## Mean nearest-neighbour distance and ionisation energy in a set of films that contain caesium

This table reports calculated mean nearest-neighbour distance and ionisation energy for 10 films that contain caesium. The calculations were made with LDA in GPAW.

```
crystal         crystal structure                     film  mean nearest-neighbour distance (Å)  ionisation energy (eV)
Cs2ZrF6(10-10)              P-3m1                   21.4 Å                                 2.20                     7.6
Cs2GeCl6(111)               Fm-3m                   11.4 Å                                 2.55                     6.7
CsCuGeCl6(111)                  –  11 Å, Cu at the surface                                 2.31                     6.9
CsLiGeCl6(111)                  –  11 Å, Li at the surface                                 2.43                     7.8
CsAgGeCl6(111)                  –  11 Å, Ag at the surface                                 2.43                     7.4
CsICl2(11-20)                R-3m                    9.0 Å                                 2.76                     5.8
CsPbBr3(100)               I4/mcm                   11.9 Å                                 3.00                     5.9
Cs2TeCl6(111)               Fm-3m                    5.8 Å                                 2.73                     6.1
Cs2SnCl6(111)               Fm-3m                   11.5 Å                                 2.67                     7.0
CsCl(110)               CsCl type                   16.8 Å                                 3.41                     5.7
```

Among these crystals, the ionisation energy reaches its maximum of 7.8 eV for CsLiGeCl6(111) and its minimum of 5.7 eV for CsCl(110). Crystals with a higher ionisation energy mostly have a smaller mean nearest-neighbour distance.

Compared with CsCuGeCl6(111), CsLiGeCl6(111) has a higher ionisation energy, 7.8 eV against 6.9 eV. Its mean nearest-neighbour distance, however, is larger: 2.43 Å for CsLiGeCl6(111) and 2.31 Å for CsCuGeCl6(111). Crystals that contain germanium, of which there are 4, average 7.2 eV in ionisation energy, while the others average 6.3 eV.